# Crystals that contain nitrogen: densities of states near the Fermi level

Table entries give the densities of states near the Fermi level for 6 crystals that contain nitrogen. These values come from PBE+SOC calculations carried out in VASP 6.6.1. Before these calculations, all structures were relaxed with r2SCAN. Unlike the other columns, the mean atomic mass comes from the formula alone.

| crystal | structure | DOS within 0.2 eV of the Fermi level (states/eV per atom) | mean atomic mass (u) |
|---|---|---|---|
| RuMoCN | P3m1 | 0.55 | 55.8 |
| RuWCN | P3m1 | 0.49 | 77.7 |
| Nb3VCN3 | Pmm2 | 0.55 | 48.0 |
| VRuCN | P3m1 | 0.53 | 44.5 |
| TiRuCN | P3m1 | 0.57 | 43.7 |
| TaNb3CN3 | Pmm2 | 0.48 | 64.2 |

In general, the density of states near the Fermi level falls as the mean atomic mass rises, though not in every case. The tendency does not hold for RuMoCN and VRuCN: RuMoCN has the higher mean atomic mass, 55.8 u against 44.5 u, but a higher density of states near the Fermi level, 0.55 states/eV per atom against 0.53 states/eV per atom.